Using VASP 6.6.1, we computed the effective electron mass, effective hole mass and band gap of 10 crystals of three elements at the r2SCAN level. The results are listed in the table. Unlike the other columns, the mean atomic mass does not result from the calculations and is obtained from the formula alone.

| crystal | electron mass (mₑ) | hole mass (mₑ) | mean atomic mass (u) | band gap (eV) |
|---|---|---|---|---|
| SiSn3O8 (Cmmm) | 0.249 | 1.545 | 42.7 | 2.07 |
| K3PCl6 (Fm-3m) | 0.665 | 1.501 | 36.1 | 3.24 |
| ZrHf3O8 (R-3m) | 1.266 | 0.713 | 62.9 | 4.07 |
| Ba3SeS2 (P-3m1) | 0.437 | 0.675 | 92.5 | 2.45 |
| TaIrGe (half-Heusler) | 0.285 | 0.641 | 148.6 | 1.19 |
| MnCd3S4 (Pmm2) | 0.208 | 0.525 | 65.1 | 1.58 |
| Al5GaP6 (P3m1) | 0.333 | 0.358 | 32.5 | 1.83 |
| Zn5Te4Se (R3m) | 0.143 | 0.245 | 91.6 | 1.17 |
| In5AsP4 (Cm) | 0.059 | 0.154 | 77.3 | 0.81 |
| Ga5As4P (R3m) | 0.072 | 0.147 | 67.9 | 1.13 |

The effective hole mass ranges from 0.147 mₑ for Ga5As4P to 1.545 mₑ for SiSn3O8. In general, the effective hole mass increases with the band gap, so that a larger band gap mostly goes along with a larger effective hole mass. For ZrHf3O8 and SiSn3O8 the trend is reversed: ZrHf3O8 has the larger band gap of the two (4.07 eV against 2.07 eV), while its effective hole mass is smaller (0.713 mₑ against 1.545 mₑ).